Table of band gaps for crystals of 5 elements

I ran LDA calculations in GPAW 26.7.0 with local orbitals for 9 crystals of 5 elements, and the table gives their band gaps. I took the structures from an earlier relaxation with r2SCAN. The mean atomic mass column is derived from the formulas, not from the calculations.

| crystal | structure | band gap (eV) | mean atomic mass (u) |
|---|---|---|---|
| Na2HgSnTe2S2 | Fmm2 | 0.000 | 86 |
| Ag2HgSnTe2S2 | Fmm2 | 0.000 | 107 |
| GeSnBi2Sb2Te8 | C2/m | 0.000 | 134 |
| Au2HgSnTe2S2 | Fmm2 | 0.000 | 129 |
| BaAg2GeSeS3 | Cm | 0.197 | 75 |
| MgZnCd2Hg2Te6 | C2 | 0.246 | 123 |
| Al4Cu4Te3SeS4 | P1 | 0.978 | 60 |
| Al2Cu2TeSeS2 | P1 | 1.061 | 56 |
| Mg2BeCd2HgS6 | Pm | 1.388 | 56 |

Where the band gap is larger, the mean atomic mass is mostly lower. The tendency does not hold for MgZnCd2Hg2Te6 and Na2HgSnTe2S2. With 0.246 eV against 0.000 eV, MgZnCd2Hg2Te6 has the larger band gap, but its mean atomic mass, 123 u, is higher than that of Na2HgSnTe2S2, 86 u. For the crystals that contain tin, 4 in all, the mean band gap comes to 0.000 eV, against 0.774 eV for the remaining ones.